**Elastic constant C11, elastic constant C12, elastic constant C13 and Young's modulus calculated for crystals that contain molybdenum**

The table below lists the elastic constant C11, elastic constant C12, elastic constant C13 and Young's modulus of 10 crystals that contain molybdenum. All values were calculated with LDA in VASP.

```
crystal,C11 (GPa),C12 (GPa),C13 (GPa),Young's modulus (GPa)
MoAsBr (R3m),173,40.50,25,97.58
MoSe2 (P6_3/mmc),195,45.04,14,97.36
MoS2 (P6_3/mmc),243,59.41,12,109.66
Li2ZrMoO6 (R-3),251,61.51,109,206.64
MoSn2 (P6_222),252,77.91,94,210.64
TiMo2 (CdI2 type),329,171.13,194,203.24
MoAs (I4_1md),336,178.30,159,245.59
TaMoC2 (P-6m2),580,234.62,176,493.73
W3MoO12 (P4/mmm),659,50.74,49,333.47
WMo3N4 (P-6m2),678,248.85,239,600.93
```

It can be seen that Young's modulus and elastic constant C11 mostly rise together: the crystals with a higher Young's modulus usually have a higher elastic constant C11. The trend does not hold everywhere. Compared with MoSe2, MoAsBr has a higher Young's modulus (97.58 GPa against 97.36 GPa), but its elastic constant C11 is lower (173 GPa against 195 GPa).